**Crystals of space group Fm-3m, with density, band gap and mean nearest-neighbour distance**

Each of the 8 crystals of space group Fm-3m in this table has its density, band gap and mean nearest-neighbour distance given, calculated with revTPSS in VASP 6.6.1.

| crystal | density (g/cm³) | band gap (eV) | mean nearest-neighbour distance (Å) |
|---|---|---|---|
| Cs2PtI6 | 5.234 | 0.75 | 3.001 |
| Na2NbBiO6 | 5.424 | 0.80 | 2.181 |
| Cs2YAgF6 | 4.803 | 3.37 | 2.426 |
| K2TaNbO6 | 5.761 | 1.84 | 2.172 |
| TiCu3 | 7.952 | 0.00 | 2.529 |
| Li2NbBiO6 | 5.099 | 0.94 | 2.173 |
| Cs2YAgCl6 | 3.610 | 3.94 | 2.879 |
| K2NbBiO6 | 5.631 | 0.48 | 2.202 |

The band gap ranges from 0.00 eV for TiCu3 up to 3.94 eV for Cs2YAgCl6. Crystals with a higher density mostly have a smaller band gap. K2TaNbO6 and Cs2PtI6 go against this. K2TaNbO6 has the higher density, 5.761 g/cm³ to 5.234 g/cm³, while its band gap of 1.84 eV is larger than the 0.75 eV of Cs2PtI6. Averaged over the 3 crystals that contain caesium, the band gap is 2.69 eV. Over the remaining ones it is 0.81 eV. Swapping one element for the next one down its group lowers the band gap each time: Li2NbBiO6 0.94 eV, Na2NbBiO6 0.80 eV, K2NbBiO6 0.48 eV.